Minimum direct gaps across crystals of three elements

Take 12 crystals of three elements. Their minimum direct gaps were worked out with PBE+D3(BJ)+SOC in GPAW, and that is what the table shows. Before any of this, the structures had been relaxed with a different method, PBE. We didn't calculate the mean atomic mass. You can read it off the chemical formula.

| crystal | structure | minimum direct gap (eV) | mean atomic mass (u) |
|---|---|---|---|
| NaLiCl2 | R-3m | 5.4 | 25 |
| KNaCl2 | R-3m | 4.9 | 33 |
| GaAlN2 | P3m1 | 2.8 | 31 |
| GaAlN2 | R3m | 2.6 | 31 |
| NaAgCl2 | R-3m | 2.5 | 50 |
| AlGa2P3 | P3m1 | 1.8 | 43 |
| GaAlP2 | R3m | 1.8 | 40 |
| Al2AsP | P-4m2 | 1.4 | 40 |
| Ga2CS | R3m | 1.2 | 46 |
| Ga2AsP | P-4m2 | 0.8 | 61 |
| Ga2AsP | R3m | 0.7 | 61 |
| GaIn3P4 | P-43m | 0.6 | 67 |

Looking across the table, a higher mean atomic mass tends to come with a smaller minimum direct gap. Compare NaAgCl2 with Al2AsP. The mean atomic mass is higher for NaAgCl2 (50 u against 40 u), but the minimum direct gap of NaAgCl2 is larger (2.5 eV against 1.4 eV). Of all the crystals here, the minimum direct gap is largest for NaLiCl2 (5.4 eV) and smallest for GaIn3P4 (0.6 eV). Averaged over the 3 crystals that contain chlorine, the minimum direct gap is 4.3 eV. For the remaining ones it is 1.5 eV.